This table gives calculated values of the mean nearest-neighbour distance and reflectance at 589 nm for 6 crystals of space group P4/mmm. The calculations used PBEsol and were carried out in GPAW 26.7.0. Computations of this nature leave open whether every one of these crystals can be produced, and a number of them remain theoretical.

\begin{tabular}{lrr}
\hline
crystal & mean nearest-neighbour distance (Å) & reflectance at 589 nm (\%) \\
\hline
Mg3BN3 & 1.7562 & 16.00 \\
LaYAl2O6 & 2.0100 & 14.72 \\
SrCaTi2O6 & 2.0898 & 21.31 \\
TaFePb2O6 & 2.1079 & 22.52 \\
CaMg2AsN & 2.3415 & 35.87 \\
LuY2AlN & 2.5215 & 57.99 \\
\hline
\end{tabular}

Of all the entries, LuY2AlN shows the largest mean nearest-neighbour distance (2.5215 Å), while Mg3BN3 shows the smallest mean nearest-neighbour distance (1.7562 Å). In general, the mean nearest-neighbour distance tends to be larger where the reflectance at 589 nm is higher. One deviation concerns Mg3BN3 and LaYAl2O6. The reflectance at 589 nm is higher for Mg3BN3, at 16.00 % against 14.72 %, but the mean nearest-neighbour distance of Mg3BN3, 1.7562 Å, is smaller than that of LaYAl2O6, 2.0100 Å.